The table lists the surface energy and mean nearest-neighbour distance of 7 films with (11-20) faces, calculated with rigid-ion Morse in LAMMPS 22 Jul 2025.

```
crystal         crystal structure   film  surface energy (J/m²)  mean nearest-neighbour distance (Å)
BaSrO2(11-20)               P-6m2  9.1 Å                    1.0                                 2.54
MgO(11-20)               P6_3/mmc  8.8 Å                    1.2                                 2.01
MgZn3O4(11-20)               P3m1  6.4 Å                    1.3                                 1.93
MgZnO2(11-20)                R-3m  8.9 Å                    2.0                                 2.04
MgNiO2(11-20)                R-3m  9.0 Å                    2.0                                 2.05
LiAlO2(11-20)                R-3m  8.5 Å                    2.6                                 1.86
Al2O3(11-20)                 R-3c  9.5 Å                    3.0                                 1.78
```

Where the mean nearest-neighbour distance was larger, the surface energy was usually lower. MgNiO2(11-20) and MgO(11-20) went against this. MgNiO2(11-20) had the larger mean nearest-neighbour distance, 2.05 Å against 2.01 Å, but its surface energy, 2.0 J/m², was higher than the 1.2 J/m² of MgO(11-20).